Computed change in volume per atom and distance to the site's neighbours for point defects in crystals that contain zinc

I computed the change in volume per atom and distance to the site's neighbours for 16 point defects in crystals that contain zinc with SevenNet-l3i5+D3(BJ), using SevenNet 0.13.0, and collect the results in the following table.

```
crystal     crystal structure                                                               defect  change in volume (%)  mean distance to neighbours (Å)
MgZnCdO3                 P3m1                                           La-doped, cell of 24 atoms                 4.291                             2.28
Cu2ZnSnS4               I-42m                                           Hg-doped, cell of 32 atoms                 2.958                             2.53
MgZn3O4                  I222  Cl-doped, −1.5% biaxial strain in the (100) plane, cell of 32 atoms                 2.842                             2.35
ZnS                    P6_3mc                                                             4.17% Sb                 1.873                             2.52
MgZnGe2O6                  R3                                            F-doped, cell of 40 atoms                 1.568                             2.12
ZnCdSiGeO6                 R3                                           Al-doped, cell of 40 atoms                 1.175                             1.92
Cu2ZnSnSe4                I-4                                           Bi-doped, cell of 32 atoms                 1.048                             2.76
K4ZnP2                   R-3m                                           Ba-doped, cell of 28 atoms                 0.888                             3.65
ZnCdSeS                   R3m                                           Ga-doped, cell of 32 atoms                 0.813                             2.37
ZnCd2Te3                 P3m1                                           Li-doped, cell of 24 atoms                 0.426                             2.69
InGaZnO4                  R3m                                           Ge-doped, cell of 28 atoms                 0.384                             1.88
Zn2TeSe                  P3m1                                            I-doped, cell of 36 atoms                 0.271                             2.76
ZnSe2                    Pa-3                                           As-doped, cell of 24 atoms                -0.455                             2.52
Mg3ZnTe4                P-43m                                           Cl-doped, cell of 32 atoms                -0.733                             2.85
Zn3Hg3Te5S               P3m1                                                             16.7% Cu                -1.250                             2.58
ZnBeO2                  I-42d                                           Al-doped, cell of 32 atoms                -1.255                             1.83
```

In this table I find no clear relation between the distance to the site's neighbours and the change in volume per atom. Although Hg-doped Cu2ZnSnS4 and Zn3Hg3Te5S with 16.7% Cu have nearly equal distances to the site's neighbours, 2.53 Å and 2.58 Å, their changes in volume per atom of 2.958 % and -1.250 % are clearly different. In this table La-doped MgZnCdO3 has the largest change in volume per atom, 4.291 %, and Al-doped ZnBeO2 the smallest, -1.255 %. Of the crystals in the table, 4 contain tellurium. Their mean change in volume per atom is -0.322 %, against 1.344 % for the remaining ones.